Calculated ionisation energy and band gap of films that contain calcium

The table lists the ionisation energy and band gap of 9 films that contain calcium, calculated with r2SCAN in VASP. Prior to these calculations, all structures were relaxed using PBEsol.

| crystal | crystal structure | film | ionisation energy (eV) | band gap (eV) |
|---|---|---|---|---|
| CaCl2(311) | fluorite | 10.0 Å | 8.34 | 5.8 |
| CaSb2O6(11-20) | P-31m | 5.3 Å | 7.63 | 2.3 |
| CaTiO3(001) | Pnma | 8.0 Å | 6.40 | 2.7 |
| CaSe(001) | rock salt | 11.8 Å | 5.01 | 2.6 |
| CaMgO4(001) | P2_1/c | 10.3 Å | 4.80 | 3.7 |
| CaMg2Sb2(0001) | P-3m1 | 7.5 Å | 4.11 | 1.8 |
| CaMg2Bi2(0001) | P-3m1 | 22.8 Å | 3.85 | 1.2 |
| CaPb2Sb2(0001) | – | 8 Å, Pb at the surface | 3.22 | 0.2 |
| CaH2(110) | fluorite | 22.8 Å | 2.85 | 0.7 |

The ionisation energy ranges from 2.85 eV for CaH2(110) to 8.34 eV for CaCl2(311). A higher ionisation energy is, for the most part, accompanied by a larger band gap.

The tendency does not hold for CaSb2O6(11-20) and CaMgO4(001). Although CaSb2O6(11-20) has a higher ionisation energy (7.63 eV, against 4.80 eV for CaMgO4(001)), its band gap of 2.3 eV is smaller than the 3.7 eV of CaMgO4(001). A mean ionisation energy of 6.28 eV is found for the 3 entries that contain oxygen, as against 4.56 eV for the others.